**Net spin moment per atom, band gap, mean nearest-neighbour distance and density for a set of crystals that contain calcium**

Collected here are the net spin moment per atom, band gap, mean nearest-neighbour distance and density of 8 crystals that contain calcium, as obtained from PBE calculations in GPAW 26.7.0.

| crystal | net moment per atom (μB) | band gap (eV) | mean nearest-neighbour distance (Å) | density (g/cm³) |
|---|---|---|---|---|
| CaCo2As2 (I4/mmm) | 0.264 | 0.0 | 2.500 | 6.146 |
| CaMn2O4 (C2/c) | 0.000 | 1.2 | 1.969 | 4.313 |
| CaNi5 (P6/mmm) | 0.384 | 0.0 | 2.500 | 6.668 |
| CaNiPI (R3m) | 0.085 | 0.0 | 2.652 | 3.871 |
| SrCaFe2Bi4 (P4mm) | 0.698 | 0.0 | 3.022 | 8.088 |
| CaTiBePb2 (P4/nmm) | 0.281 | 0.0 | 2.786 | 7.192 |
| CaFePbBiO6 (F-43m) | 0.293 | 0.0 | 2.123 | 7.337 |
| CaCo4O8 (R-3m) | 0.154 | 0.0 | 1.936 | 4.402 |

SrCaFe2Bi4 has the highest density in the table, 8.088 g/cm³, and CaNiPI the lowest density, 3.871 g/cm³. A tendency can be seen for the net spin moment per atom to be larger in crystals whose density is higher. CaMn2O4 and CaNiPI run against this tendency: the density of CaMn2O4 is higher (4.313 g/cm³ against 3.871 g/cm³), yet its net spin moment per atom is smaller (0.000 μB against 0.085 μB).